Listed below are the elastic constant C44 and Debye temperature of 8 crystals of space group Fm-3m. The numbers come from calculations with PBEsol as the method and VASP 6.6.1 as the code.

```
crystal	C44 (GPa)	elastic Debye temperature (K)
Ba2TaBiO6	39.9	361.5
K2PtH6	9.8	222.6
Ba2ZrPdO6	81.8	515.0
Sr2YFeO6	44.9	480.3
Rb2KAlF6	12.9	307.3
Ca2HfGeO6	67.2	554.2
Rb2WCl6	9.6	155.7
Zn6Mo	73.0	345.1
```

Crystals with a higher elastic constant C44 tend to have a higher Debye temperature as well. The elastic constant C44 of Zn6Mo is higher than that of Sr2YFeO6, 73.0 GPa compared with 44.9 GPa, and still its Debye temperature is lower: 345.1 K for Zn6Mo, 480.3 K for Sr2YFeO6.